Calculated volume per atom and density for crystals of the Cu3Au type

The table lists volume per atom and density for 11 crystals of the Cu3Au type, calculated with LDA in VASP. Mean atomic masses follow from the chemical formulas and are not results of the calculations.

```
crystal,mean atomic mass (u),volume per atom (Å³),density (g/cm³)
Ba3Lu,147,43.6,5.58
Cs3Pt,148,36.1,6.83
GaSb3,109,24.6,7.34
YSn3,111,24.4,7.57
ScIn3,97,21.2,7.63
ScAl3,31,16.4,3.19
ScGa3,64,16.0,6.58
AuRe3,189,14.6,21.43
TiPt3,158,14.6,18.04
TaOs3,188,14.5,21.49
Zn3Ag,76,14.0,9.00
```

Crystals with a higher density mostly have a smaller volume per atom. Cs3Pt departs from this. Its density is higher than that of ScAl3 (6.83 g/cm³ against 3.19 g/cm³), yet its volume per atom is larger (36.1 Å³ against 16.4 Å³). Cs3Pt is denser than ScAl3 because its mean atomic mass, 148 u, exceeds that of ScAl3, 31 u, by enough to offset its larger volume per atom. YSn3 is a further exception: its density is higher than that of ScGa3 (7.57 g/cm³ against 6.58 g/cm³), yet its volume per atom is larger (24.4 Å³ against 16.0 Å³). The heavier atoms of YSn3, 111 u on average against 64 u for ScGa3, explain why it is denser than ScGa3 although its volume per atom is larger. The volume per atom is largest for Ba3Lu, at 43.6 Å³, and smallest for Zn3Ag, at 14.0 Å³. Replacing one element by the next in its group gives no steady trend in the volume per atom: ScAl3 16.4 Å³, ScGa3 16.0 Å³, ScIn3 21.2 Å³.